### Results for crystals of space group C2 that contain iron: density, bulk modulus and mean nearest-neighbour distance

This table gives calculated values of the density, bulk modulus and mean nearest-neighbour distance for 10 crystals of space group C2 that contain iron. The calculations used PET-OMat-S and were carried out in UPET. The mean atomic mass follows from the formula of each compound and is included for reference, not as a calculated result.

| crystal | density (g/cm³) | bulk modulus (GPa) | mean nearest-neighbour distance (Å) | mean atomic mass (u) |
|---|---|---|---|---|
| Ga4FeAgSe8 | 5.03 | 33.5 | 2.433 | 76.74 |
| Fe2CoNi3 | 8.64 | 185.8 | 2.481 | 57.78 |
| Fe5Ni3 | 8.32 | 158.1 | 2.447 | 56.91 |
| Ti2FeSeS2 | 5.21 | 95.5 | 2.461 | 49.11 |
| Fe3Ni3C2 | 7.72 | 215.6 | 1.894 | 45.95 |
| Fe5NiC2 | 7.53 | 200.8 | 1.902 | 45.24 |
| Al3GaFe2 | 5.60 | 119.1 | 2.509 | 43.73 |
| V2FeAuO7 | 5.20 | 75.1 | 1.801 | 42.43 |
| Fe6NiPtB8 | 8.37 | 246.9 | 1.978 | 42.21 |
| NaFeP2S7 | 2.24 | 15.7 | 2.162 | 33.20 |

In general, the bulk modulus tends to be higher where the density is higher. Fe2CoNi3 and Fe3Ni3C2 do not follow the tendency. The density is 8.64 g/cm³ for Fe2CoNi3 and 7.72 g/cm³ for Fe3Ni3C2, so higher for Fe2CoNi3, while the bulk modulus of Fe2CoNi3 (185.8 GPa) is lower than that of Fe3Ni3C2 (215.6 GPa). In the comparison of Fe5Ni3 with Fe5NiC2, the expected relation is again not observed: Fe5Ni3 shows the higher density (8.32 g/cm³ versus 7.53 g/cm³), and yet its bulk modulus of 158.1 GPa is lower than the value of 200.8 GPa for Fe5NiC2. Among the crystals in the table, 5 contain nickel. Their mean bulk modulus is 201.4 GPa, compared with 67.8 GPa for the remainder.